## Defect formation energy, maximum gap near the Fermi level and outward shift of the neighbours of cadmium vacancies

The table lists defect formation energy, maximum gap near the Fermi level and outward shift of the neighbours for 13 cadmium vacancies, calculated with r2SCAN in the unnamed plane-wave code.

| crystal | crystal structure | defect | defect formation energy (eV) | max. gap near the Fermi level (eV) | mean outward shift of neighbours (Å) |
|---|---|---|---|---|---|
| CdHg2Te2Se | P3m1 | Cd vacancy, cell of 23 atoms | 2.64 | 0.3 | -0.117 |
| HgCdTe2 | P3m1 | Cd vacancy, cell of 35 atoms | 2.51 | 0.3 | -0.247 |
| CdGeAs2 | I-42d | Cd vacancy, cell of 31 atoms | 2.38 | 0.4 | -0.280 |
| Na2SrCdSb2 | Pmc2_1 | Cd vacancy, cell of 23 atoms | 1.98 | 0.7 | 0.018 |
| Zn2CdO3 | Cmc2_1 | Cd vacancy, cell of 23 atoms | 5.00 | 0.8 | 0.118 |
| Zn4Cd2Te3S3 | Cm | Cd vacancy (next to 2 S and 2 Te), cell of 35 atoms | 2.14 | 1.1 | -0.372 |
| CdTe | wurtzite | Cd vacancy, cell of 35 atoms | 2.97 | 1.3 | -0.202 |
| Zn3Cd4SeS6 | R3m | Cd vacancy (site 1 of 4), cell of 41 atoms | 4.28 | 1.3 | -0.185 |
| ScInCdO4 | R3m | Cd vacancy, cell of 48 atoms | 6.01 | 1.5 | 0.014 |
| Cd2GeSnO6 | R3 | Cd vacancy (site 2 of 2), cell of 39 atoms | 5.82 | 1.6 | 0.115 |
| ZnCdSn2O6 | R3 | Cd vacancy, cell of 39 atoms | 6.47 | 1.9 | 0.075 |
| MgCdSeS | P3m1 | Cd vacancy, cell of 35 atoms | 3.93 | 2.0 | -0.181 |
| CaCdSi2O6 | C2/c | Cd vacancy, cell of 39 atoms | 6.37 | 4.4 | 0.087 |

The defect formation energy and the maximum gap near the Fermi level largely follow each other: a higher defect formation energy usually comes with a larger maximum gap near the Fermi level. The Cd vacancy in CdHg2Te2Se departs from this. Its defect formation energy is higher than that of the Cd vacancy in Zn4Cd2Te3S3 (2.64 eV against 2.14 eV), yet its maximum gap near the Fermi level is smaller (0.3 eV against 1.1 eV). The defects carry no charge, and atoms added or removed are taken from or given to the pure elements.